For 10 crystals that contain gallium, the following table gives the density and mean nearest-neighbour distance as calculated with PET-OMat-S in UPET. The mean atomic mass is fixed by the formula, so it is not a calculated result like the rest.

| crystal | density (g/cm³) | mean atomic mass (u) | mean nearest-neighbour distance (Å) |
|---|---|---|---|
| ZnAlGaO4 (R3m) | 5.02 | 32 | 1.947 |
| GaBAsP (Pmm2) | 4.51 | 47 | 2.161 |
| GaIn2BP4 (Pm) | 4.30 | 54 | 2.235 |
| Al2Ga3P5 (Cm) | 3.33 | 42 | 2.382 |
| AlGaIn2P4 (R3m) | 3.97 | 56 | 2.429 |
| Al2Ga3As5 (Imm2) | 4.47 | 64 | 2.485 |
| Al3Ga2InAs6 (P3m1) | 4.42 | 65 | 2.502 |
| AlGa2InAs4 (P-42m) | 4.80 | 73 | 2.518 |
| AlGaIn2As4 (Fmm2) | 4.91 | 78 | 2.534 |
| Ga2TeS (R-3m) | 5.58 | 75 | 2.768 |

Looking down the mean nearest-neighbour distance column, the largest value belongs to Ga2TeS (2.768 Å) and the smallest to ZnAlGaO4 (1.947 Å). The mean atomic mass and the mean nearest-neighbour distance mostly go up together in this table: a higher mean atomic mass usually comes with a larger mean nearest-neighbour distance. Not every crystal fits, though. GaBAsP has a higher mean atomic mass than Al2Ga3P5 (47 u against 42 u), yet a smaller mean nearest-neighbour distance (2.161 Å against 2.382 Å).